### The mean nearest-neighbour distance, density and formation energy of crystals that contain germanium

The table below lists the mean nearest-neighbour distance, density and formation energy of 17 crystals that contain germanium, all calculated with SevenNet-0 in SevenNet.

<table>
<tr><th>crystal</th><th>structure</th><th>mean nearest-neighbour distance (Å)</th><th>density (g/cm³)</th><th>formation energy (eV/atom)</th></tr>
<tr><td>ZrHfTiGeO8</td><td>I-4</td><td>1.88</td><td>6.644</td><td>-2.9345</td></tr>
<tr><td>Zr2GeO6</td><td>P-3m1</td><td>2.09</td><td>6.024</td><td>-2.5406</td></tr>
<tr><td>Si3GeO8</td><td>Fmm2</td><td>1.62</td><td>2.107</td><td>-2.5135</td></tr>
<tr><td>ZrGeO4</td><td>Pmma</td><td>1.96</td><td>4.871</td><td>-2.4232</td></tr>
<tr><td>ZrGeO4</td><td>I-4m2</td><td>1.95</td><td>4.844</td><td>-2.3931</td></tr>
<tr><td>Zr2GeSnO8</td><td>Pmm2</td><td>2.03</td><td>6.083</td><td>-2.3410</td></tr>
<tr><td>HfZn2GeO6</td><td>R3</td><td>1.96</td><td>7.316</td><td>-2.0971</td></tr>
<tr><td>SiGeN2O</td><td>P1</td><td>1.71</td><td>3.613</td><td>-1.1126</td></tr>
<tr><td>CaGeS2</td><td>R-3m</td><td>2.77</td><td>3.367</td><td>-1.0696</td></tr>
<tr><td>KGeI2Br</td><td>P4/mmm</td><td>3.09</td><td>3.820</td><td>-0.9898</td></tr>
<tr><td>Co2Pt2Si3Ge</td><td>Pm</td><td>2.37</td><td>9.941</td><td>-0.5784</td></tr>
<tr><td>CoNiSiGe</td><td>P2_1/m</td><td>2.32</td><td>7.205</td><td>-0.4020</td></tr>
<tr><td>SrGeTeS6</td><td>P312</td><td>2.50</td><td>3.422</td><td>-0.4016</td></tr>
<tr><td>Ni2Ge</td><td>P6_3/mmc</td><td>2.39</td><td>8.873</td><td>-0.2913</td></tr>
<tr><td>GeSe2</td><td>P3_121</td><td>2.40</td><td>4.517</td><td>-0.2249</td></tr>
<tr><td>Cd2SiGeAs4</td><td>I-4</td><td>2.48</td><td>5.051</td><td>-0.1199</td></tr>
<tr><td>GeSn3</td><td>I-42d</td><td>2.92</td><td>6.727</td><td>0.0774</td></tr>
</table>

The highest density in the table belongs to Co2Pt2Si3Ge (9.941 g/cm³), the lowest to Si3GeO8 (2.107 g/cm³). One looks in vain here for a clear link between the density and the formation energy. For ZrHfTiGeO8 the density is 6.644 g/cm³, for GeSn3 it is 6.727 g/cm³, hardly different. The formation energy of the two, -2.9345 eV/atom and 0.0774 eV/atom, differs clearly.